For 12 crystals that contain carbon, the table gives formation energy, density of states near the Fermi level, density and volume per atom as calculated with LDA in VASP.

| crystal | structure | formation energy (eV/atom) | DOS within 0.2 eV of the Fermi level (states/eV per atom) | density (g/cm³) | volume per atom (Å³) |
|---|---|---|---|---|---|
| Ti2SiC | P-6m2 | -0.5698 | 0.37 | 4.465 | 12.6 |
| MnRh3B2C2 | P-6m2 | 0.0597 | 0.29 | 9.147 | 9.3 |
| Ru6CN2 | P312 | 0.2198 | 0.91 | 10.845 | 11.0 |
| TiTaCrC | P-3m1 | -0.1538 | 0.93 | 9.786 | 12.4 |
| TaNbWC3 | P3m1 | -0.3782 | 0.39 | 12.890 | 10.6 |
| VBC | P-6m2 | -0.2202 | 0.64 | 5.581 | 7.3 |
| ScZr2C3 | I4/mmm | -0.7210 | 0.32 | 5.878 | 12.4 |
| SiC | NiAs type | 0.4654 | 0.11 | 4.037 | 8.2 |
| Tl4C3 | R-3m | 1.5837 | 0.18 | 11.003 | 18.4 |
| HfTi2CN2 | P-3m1 | -1.7925 | 0.32 | 8.643 | 10.1 |
| Ta2C | P-31m | -0.5983 | 0.37 | 15.416 | 13.4 |
| ZnCo6GeC2 | P4/mmm | -0.1415 | 0.58 | 8.736 | 9.8 |

In this table the density of states near the Fermi level and the density show no clear relation.